**Table: volume per atom and band gap on the k-point mesh, crystals that contain oxygen**

Calculated volume per atom and band gap on the k-point mesh for 17 crystals that contain oxygen (PBE+U, VASP). Zero stands for any gap under 0.1 eV.

```
crystal             volume per atom (Å³)  gap on the k-point mesh (eV)
Sr3V2O5F2 (I4/mmm)                  14.1                          1.10
Cr3Tl2Se6O18 (P1)                   16.6                          0.26
NaV6Au2O12 (P-3)                    11.3                          0.00
MnCrAgO4 (Cmcm)                     12.9                          0.00
Ca6VCo3O12 (C2)                     11.5                          1.27
V7MnO12F4 (Amm2)                    11.3                          0.92
VFe5O8 (C2/m)                       11.5                          1.61
Na8Mn2Cu3O10 (Cm)                   13.9                          0.21
RbHfNiO4 (Imm2)                     20.2                          1.95
Cr2RuO6 (P4_2/mnm)                  10.5                          0.00
V3BiO6 (Cc)                         11.4                          1.45
Sr4TiCr2O10 (Imm2)                  12.6                          0.73
MnZnSnO4 (Pnma)                     13.1                          0.30
Ba2ErNi4O8 (Cmmm)                   13.8                          0.00
CaCo2Si2O8 (P1)                     14.4                          1.33
LiCoPbO4 (Imma)                     12.1                          1.35
Ba2Sc2NiO6 (I4mm)                   15.8                          0.53
```

Between the band gap on the k-point mesh and the volume per atom there is no clear connection in this set. The 3 crystals that contain nickel have a mean volume per atom of 16.6 Å³, the others one of 12.7 Å³. The largest volume per atom in the table is that of RbHfNiO4 (20.2 Å³), the smallest that of Cr2RuO6 (10.5 Å³).